Calculations with PBEsol, run in SIESTA 5.4.2, supplied the outward shift of the neighbours and maximum gap near the Fermi level of the 6 point defects in crystals that contain cadmium collected in the table below.

| crystal | crystal structure | defect | mean outward shift of neighbours (Å) | max. gap near the Fermi level (eV) |
|---|---|---|---|---|
| GaCd2AgSe4 | Pmn2_1 | Se vacancy (site 2 of 3), cell of 31 atoms | −0.63 | 0.847 |
| CdSe | zinc blende | Se vacancy, cell of 31 atoms | −0.45 | 1.455 |
| Zn2Cd2SeS3 | P3m1 | Cd vacancy (next to 1 S and 3 Se), cell of 31 atoms | −0.32 | 1.202 |
| Zn3CdO4 | P3m1 | O vacancy (site 1 of 4), cell of 31 atoms | −0.15 | 0.672 |
| Ca2MgCdI2N2 | Cmm2 | Mg-on-Ca antisite, cell of 32 atoms | −0.13 | 0.626 |
| Cd5HgS6 | P3m1 | Hg-on-Cd antisite (site 4 of 5), cell of 36 atoms | 0.01 | 0.813 |

The largest maximum gap near the Fermi level in the table belongs to the Se vacancy in CdSe, at 1.455 eV, while the Mg-on-Ca antisite in Ca2MgCdI2N2 sits at the other end with 0.626 eV. As a rule, crystals with a larger outward shift of the neighbours here have a smaller maximum gap near the Fermi level, though the pattern is not without exceptions.

The comparison between the Se vacancy in CdSe and the Se vacancy in GaCd2AgSe4 breaks the pattern. The outward shift of the neighbours is −0.45 Å for the Se vacancy in CdSe and −0.63 Å for the Se vacancy in GaCd2AgSe4, but the maximum gap near the Fermi level of the Se vacancy in CdSe, 1.455 eV, is larger than the 0.847 eV found for the Se vacancy in GaCd2AgSe4. The 3 crystals in the table that contain selenium have a mean maximum gap near the Fermi level of 1.168 eV, compared with 0.704 eV for the rest.